### The density, minimum direct gap and volume per atom of crystals that contain antimony

The table below lists the density, minimum direct gap and volume per atom of 7 crystals that contain antimony, calculated with WC in GPAW 26.7.0.

| crystal | structure | density (g/cm³) | minimum direct gap (eV) | volume per atom (Å³) |
|---|---|---|---|---|
| AlSb | wurtzite | 4.25 | 0.984 | 29.06 |
| AlGa2Sb3 | I-4m2 | 5.12 | 0.393 | 28.76 |
| CaMg2Sb2 | P-3m1 | 3.97 | 1.417 | 27.76 |
| Al3SbP2 | I-4m2 | 3.17 | 1.145 | 23.08 |
| ScPdSb | half-Heusler | 7.27 | 1.175 | 20.80 |
| LiBeSb | P6_3mc | 4.57 | 1.256 | 16.69 |
| B2SbAs | R3m | 5.77 | 1.439 | 15.70 |

Of the crystals in the table, B2SbAs has the largest minimum direct gap (1.439 eV) and AlGa2Sb3 the smallest (0.393 eV). On the whole, the minimum direct gap is smaller where the volume per atom is larger. CaMg2Sb2 departs from this tendency: its volume per atom is larger than that of ScPdSb (27.76 Å³ against 20.80 Å³), yet its minimum direct gap is larger (1.417 eV against 1.175 eV). In volume per atom, AlSb and AlGa2Sb3 are almost equal, at 29.06 Å³ and 28.76 Å³. In minimum direct gap, by contrast, they differ distinctly, at 0.984 eV and 0.393 eV. The 3 crystals that contain aluminium have a mean minimum direct gap of 0.841 eV, against 1.322 eV for the remaining crystals.